The surface energy and mean nearest-neighbour distance of selected films that contain nickel, as calculated

For 16 films that contain nickel, we report the surface energy and mean nearest-neighbour distance as obtained from calculations with MEAM, run in LAMMPS 22 Jul 2025.

```
crystal,crystal structure,film,surface energy (J/m²),mean nearest-neighbour distance (Å)
Al3Ni(11-20),R-3m,7.2 Å,1.15,2.546
AlCoNi(110),half-Heusler,5.8 Å,1.20,2.329
NiCu3(110),Pmmm,4.2 Å,1.23,2.448
NiCu(001),C2/m,3.8 Å,1.41,2.454
Al2CoNi(110),P4/mmm,8.2 Å,1.50,2.421
MnCo2Ni(110),Pmm2,4.1 Å,1.63,2.419
AlNi(110),CsCl type,6.1 Å,1.65,2.489
NiPd(11-20),R-3m,6.7 Å,1.65,2.530
Fe2CoNi3(100),C2,8.1 Å,1.89,2.474
FeNi3(111),Cu3Au type,4.0 Å,1.92,2.452
Fe3CoNi2(110),Pmmm,8.2 Å,2.01,2.447
CoNi(11-20),R-3m,6.1 Å,2.02,2.426
Ni4W(001),I4/m,7.1 Å,2.07,2.461
Fe3Ni2(001),Immm,6.7 Å,2.20,2.433
Fe3Co2Ni(11-20),P-3m1,8.0 Å,2.21,2.426
Fe3Ni(110),Fm-3m,6.0 Å,2.21,2.441
```

Among the crystals listed, the largest mean nearest-neighbour distance belongs to Al3Ni(11-20) (2.546 Å) and the smallest mean nearest-neighbour distance to AlCoNi(110) (2.329 Å). No clear trend connects the mean nearest-neighbour distance with the surface energy here. A close match in mean nearest-neighbour distance does not imply a close match in surface energy, as the comparison of NiCu3(110) and Fe3Ni(110) shows: their mean nearest-neighbour distances are 2.448 Å and 2.441 Å, their surface energies 1.23 J/m² and 2.21 J/m².